In the table that follows, 9 crystals of two elements are listed together with their mean nearest-neighbour distance, density and minimum direct gap, as calculated with r2SCAN in VASP. The mean atomic mass is included for comparison. It is obtained from the formula rather than from the calculations.

\begin{tabular}{lrrrrr}
\hline
crystal & structure & mean nearest-neighbour distance (Å) & mean atomic mass (u) & density (g/cm³) & minimum direct gap (eV) \\
\hline
TiS2 & P4\_2/nmc & 2.4040 & 37.33 & 3.39 & 0.36 \\
CoF2 & rutile & 2.0011 & 32.31 & 4.66 & 1.79 \\
Y2O3 & P4\_2/mcm & 2.2397 & 45.16 & 4.70 & 0.89 \\
SiGe7 & Cmm2 & 2.4170 & 67.06 & 4.97 & 0.23 \\
CdCl2 & rutile & 2.6223 & 61.10 & 3.98 & 3.13 \\
LaN & wurtzite & 2.4430 & 76.46 & 5.81 & 1.77 \\
IrAs2 & P2\_1/c & 2.4437 & 114.02 & 10.71 & 1.18 \\
Ca2Ge & Pnma & 3.0316 & 50.93 & 3.03 & 0.60 \\
Si7Sn & Cm & 2.3810 & 39.41 & 3.02 & 0.58 \\
\hline
\end{tabular}

Of all entries, the density of IrAs2 is the highest, with 10.71 g/cm³. The density of Si7Sn is the lowest, with 3.02 g/cm³. The density and the mean atomic mass are broadly related in the same sense, a higher density usually going with a higher mean atomic mass.

Comparison of CoF2 with Ca2Ge shows a departure from this pattern. The density of CoF2 is higher (4.66 g/cm³ compared with 3.03 g/cm³), whereas its mean atomic mass is lower (32.31 u compared with 50.93 u). The atoms of Ca2Ge occupy more volume than those of CoF2, with 27.9 Å³ per atom compared with 11.5 Å³. This is sufficient to make Ca2Ge the less dense of the two, even though its atoms are heavier. A similar exception is presented by Y2O3 relative to CdCl2. The density of Y2O3 is higher (4.70 g/cm³ against 3.98 g/cm³), while its mean atomic mass is lower, with 45.16 u compared with 61.10 u. Despite the heavier atoms of CdCl2, its density is lower than that of Y2O3. This follows wholly from the larger volume per atom of CdCl2, which is 25.5 Å³, compared with 16.0 Å³ for Y2O3.